The table lists ionisation energy, electron affinity and band gap for 9 films that contain aluminium. I calculated every value with PBEsol, running SIESTA. Relaxation of the structures was done earlier, with PBE.

```json
[
  {"crystal": "Al5As4P(11-20)", "crystal structure": "R3m", "film": "6.0 Å", "ionisation energy (eV)": 5.27, "electron affinity (eV)": 5.014, "band gap (eV)": 0.3},
  {"crystal": "AlGaAsN(11-20)", "crystal structure": "P3m1", "film": "5.4 Å", "ionisation energy (eV)": 5.09, "electron affinity (eV)": 4.634, "band gap (eV)": 0.5},
  {"crystal": "AlIn2As2N(100)", "crystal structure": "Imm2", "film": "7.7 Å", "ionisation energy (eV)": 4.76, "electron affinity (eV)": 4.589, "band gap (eV)": 0.2},
  {"crystal": "Al2GaIn2P5(010)", "crystal structure": "Cm", "film": "8.0 Å", "ionisation energy (eV)": 5.41, "electron affinity (eV)": 4.062, "band gap (eV)": 1.3},
  {"crystal": "Ga3AlN4(11-20)", "crystal structure": "P3m1", "film": "6.4 Å", "ionisation energy (eV)": 5.85, "electron affinity (eV)": 3.866, "band gap (eV)": 2.0},
  {"crystal": "Ga3AlAs4(11-20)", "crystal structure": "P3m1", "film": "4.1 Å", "ionisation energy (eV)": 5.49, "electron affinity (eV)": 3.610, "band gap (eV)": 1.9},
  {"crystal": "ScAl3O6(10-10)", "crystal structure": "P-3m1", "film": "10.9 Å", "ionisation energy (eV)": 6.30, "electron affinity (eV)": 3.200, "band gap (eV)": 3.1},
  {"crystal": "ScAlO3(11-20)", "crystal structure": "R3c", "film": "10.2 Å", "ionisation energy (eV)": 6.68, "electron affinity (eV)": 2.872, "band gap (eV)": 3.8},
  {"crystal": "Al4C3(10-11)", "crystal structure": "R-3m", "film": "11.5 Å", "ionisation energy (eV)": 4.23, "electron affinity (eV)": 2.825, "band gap (eV)": 1.4}
]
```

The highest ionisation energy belongs to ScAlO3(11-20) (6.68 eV), while Al4C3(10-11) has the lowest (4.23 eV). There is a tendency for a larger band gap to come with a higher ionisation energy. Compare Al4C3(10-11) with Al5As4P(11-20). The band gap of Al4C3(10-11) is larger (1.4 eV against 0.3 eV), and still its ionisation energy of 4.23 eV is lower than that of Al5As4P(11-20), which is 5.27 eV.